### A comparison of crystals that contain scandium by density and mean nearest-neighbour distance

My calculations with PET-OMAD-S in UPET gave the density and mean nearest-neighbour distance of the 16 crystals that contain scandium shown in the table. I added the mean atomic mass for comparison. It is taken from the formula and is not an output of the calculations.

| crystal | density (g/cm³) | mean atomic mass (u) | mean nearest-neighbour distance (Å) |
|---|---|---|---|
| YScAg2 (P4/mmm) | 6.85 | 87.40 | 3.02 |
| YScSb2 (P4/mmm) | 5.88 | 94.35 | 2.99 |
| NaLiSc2Te4 (P4/mmm) | 5.13 | 78.78 | 2.89 |
| Sc5Ga3 (P6_3/mcm) | 4.44 | 54.24 | 2.81 |
| ScTaCd2As2 (F222) | 9.01 | 100.09 | 2.78 |
| ScAlSb2 (R3m) | 4.12 | 78.86 | 2.70 |
| MgScTaAs (Pmmn) | 6.65 | 81.28 | 2.65 |
| Sc2GeS4 (I4/mmm) | 3.55 | 41.54 | 2.56 |
| ScNi2 (cubic Laves) | 6.82 | 54.11 | 2.55 |
| La2ScInO6 (P2_1/c) | 6.44 | 53.36 | 2.17 |
| ScGaN2 (Pmmn) | 5.74 | 35.67 | 2.13 |
| Sc7GaN8 (P-6m2) | 4.00 | 31.03 | 2.12 |
| ScInO3 (C2/m) | 5.49 | 41.55 | 2.05 |
| Sc3AlN4 (Pm) | 3.66 | 27.23 | 2.04 |
| ScTi2B6 (R-3m) | 4.30 | 22.84 | 1.97 |
| ScAl3N4 (Pm) | 3.34 | 22.74 | 1.91 |

I found the largest mean nearest-neighbour distance for YScAg2, at 3.02 Å, while the smallest belongs to ScAl3N4, at 1.91 Å. As far as I can see, the mean nearest-neighbour distance tends to be larger where the mean atomic mass is higher, with some exceptions.

For MgScTaAs and Sc5Ga3, the relation is reversed. The mean atomic mass of MgScTaAs is higher (81.28 u against 54.24 u), but its mean nearest-neighbour distance is smaller (2.65 Å against 2.81 Å). Likewise, ScTaCd2As2 has a higher mean atomic mass than YScAg2 (100.09 u and 87.40 u), while the mean nearest-neighbour distance I calculated for ScTaCd2As2, 2.78 Å, is smaller than the 3.02 Å I got for YScAg2. I found that Sc5Ga3 and La2ScInO6 are very close in mean atomic mass, with 54.24 u and 53.36 u, while the mean nearest-neighbour distance is 2.81 Å for the first and 2.17 Å for the second.

These results do not show that each crystal can be made. Some of them exist only on paper.